# Band gap, Young's modulus, longitudinal speed of sound and transverse speed of sound for crystals of space group Pmm2 that contain sulfur

Below are band gap, Young's modulus, longitudinal speed of sound and transverse speed of sound for 11 crystals of space group Pmm2 that contain sulfur. The values were computed with PBE, using VASP 6.6.1.

\begin{tabular}{lrrrr}
\hline
crystal & band gap (eV) & Young's modulus (GPa) & longitudinal speed of sound (km/s) & transverse speed of sound (km/s) \\
\hline
CdHg3Te3S & 0.0 & 35 & 2.808 & 1.38 \\
CdHgTeS & 0.0 & 36 & 3.079 & 1.46 \\
Cd2Hg2SeS3 & 0.0 & 42 & 3.408 & 1.60 \\
Zn2Cd2Te2SeS & 0.5 & 49 & 3.663 & 1.88 \\
Zn2Hg2SeS3 & 0.3 & 57 & 3.743 & 1.88 \\
Mg3CdTe3S & 1.4 & 38 & 3.796 & 1.90 \\
CaCdSeS & 1.7 & 24 & 3.841 & 1.54 \\
Zn3CdTe2SeS & 0.7 & 57 & 3.865 & 2.05 \\
Zn4Te2SeS & 0.9 & 65 & 4.081 & 2.22 \\
ZnCdSeS & 0.9 & 57 & 4.164 & 2.11 \\
MgCdSeS & 1.6 & 46 & 4.301 & 2.08 \\
\hline
\end{tabular}

As a tendency, band gap is larger in crystals whose longitudinal speed of sound is higher. ZnCdSeS and CaCdSeS depart from this. The longitudinal speed of sound of ZnCdSeS is higher (4.164 km/s against 3.841 km/s), but its band gap is smaller (0.9 eV against 1.7 eV). Zn3CdTe2SeS and Mg3CdTe3S form another exception: Zn3CdTe2SeS has the higher longitudinal speed of sound (3.865 km/s against 3.796 km/s), yet its band gap is smaller (0.7 eV against 1.4 eV). Crystals that contain mercury (4 of them) average 0.1 eV in band gap. The remaining crystals average 1.1 eV. Zn2Hg2SeS3 and Mg3CdTe3S have nearly the same longitudinal speed of sound (3.743 km/s and 3.796 km/s) but clearly different band gaps (0.3 eV and 1.4 eV).